Band gap and bulk modulus for crystals of two elements

We calculated the band gap and bulk modulus of 9 crystals of two elements. The method was LDA, and the program was the unnamed code. The results are in the table.

```
crystal     structure  band gap (eV)  bulk modulus (GPa)
NaBr        rock salt            4.1                  26
MgSe            F-43m            2.5                  51
K2Te     antifluorite            2.1                  17
TlBr             Cmcm            1.6                  27
HgF            I4/mmm            1.3                  47
RuP2             Pnnm            0.5                 213
TiCo        CsCl type            0.0                 210
Zr2Ir          I4/mcm            0.0                 148
NiTi        CsCl type            0.0                 191
```

Band gap and bulk modulus tended to move in opposite directions. A larger band gap usually came with a lower bulk modulus. Compare MgSe with TlBr. The band gap of MgSe was 2.5 eV, that of TlBr was 1.6 eV. The bulk modulus came to 51 GPa and 27 GPa. So the bulk modulus of MgSe was higher, against the tendency. RuP2 and Zr2Ir also broke the trend. The band gap of RuP2 was 0.5 eV, and that of Zr2Ir was 0.0 eV. So RuP2 had the larger band gap. Even so, its bulk modulus of 213 GPa was higher than the 148 GPa of Zr2Ir. Band gaps from LDA are usually smaller than measured ones.